Results for crystals of the Cu3Au type that contain tin: Debye temperature, longitudinal speed of sound and lattice parameter a

Below are the Debye temperature, longitudinal speed of sound and lattice parameter a of 14 crystals of the Cu3Au type that contain tin. All values were calculated at the PBEsol level with VASP.

```json
[
  {"crystal": "Ni3Sn", "elastic Debye temperature (K)": 430.4, "longitudinal speed of sound (km/s)": 5.586, "a (Å)": 3.68},
  {"crystal": "Fe3Sn", "elastic Debye temperature (K)": 391.5, "longitudinal speed of sound (km/s)": 5.401, "a (Å)": 3.74},
  {"crystal": "Cu3Sn", "elastic Debye temperature (K)": 309.1, "longitudinal speed of sound (km/s)": 4.540, "a (Å)": 3.81},
  {"crystal": "Pd3Sn", "elastic Debye temperature (K)": 322.5, "longitudinal speed of sound (km/s)": 4.827, "a (Å)": 3.97},
  {"crystal": "Pt3Sn", "elastic Debye temperature (K)": 259.9, "longitudinal speed of sound (km/s)": 4.225, "a (Å)": 4.01},
  {"crystal": "Ag3Sn", "elastic Debye temperature (K)": 207.2, "longitudinal speed of sound (km/s)": 3.675, "a (Å)": 4.17},
  {"crystal": "Mg3Sn", "elastic Debye temperature (K)": 313.9, "longitudinal speed of sound (km/s)": 4.703, "a (Å)": 4.44},
  {"crystal": "CeSn3", "elastic Debye temperature (K)": 247.0, "longitudinal speed of sound (km/s)": 3.875, "a (Å)": 4.64},
  {"crystal": "YSn3", "elastic Debye temperature (K)": 194.3, "longitudinal speed of sound (km/s)": 3.564, "a (Å)": 4.65},
  {"crystal": "NaSn3", "elastic Debye temperature (K)": 164.8, "longitudinal speed of sound (km/s)": 3.160, "a (Å)": 4.68},
  {"crystal": "CaSn3", "elastic Debye temperature (K)": 217.6, "longitudinal speed of sound (km/s)": 3.598, "a (Å)": 4.69},
  {"crystal": "ThSn3", "elastic Debye temperature (K)": 217.6, "longitudinal speed of sound (km/s)": 3.641, "a (Å)": 4.69},
  {"crystal": "LaSn3", "elastic Debye temperature (K)": 228.8, "longitudinal speed of sound (km/s)": 3.721, "a (Å)": 4.73},
  {"crystal": "La3Sn", "elastic Debye temperature (K)": 204.6, "longitudinal speed of sound (km/s)": 3.400, "a (Å)": 4.95}
]
```

The longitudinal speed of sound and the Debye temperature broadly rise together. Crystals with a higher longitudinal speed of sound mostly also have a higher Debye temperature. An exception is Ag3Sn: its longitudinal speed of sound (3.675 km/s) is higher than that of CaSn3 (3.598 km/s), yet its Debye temperature (207.2 K) is lower than that of CaSn3 (217.6 K). Along Ni3Sn 5.586 km/s, Pd3Sn 4.827 km/s, Pt3Sn 4.225 km/s, where a single element moves down its group, each step gives a smaller longitudinal speed of sound. At the upper end of the longitudinal speed of sound values is Ni3Sn with 5.586 km/s. At the lower end is NaSn3 with 3.160 km/s.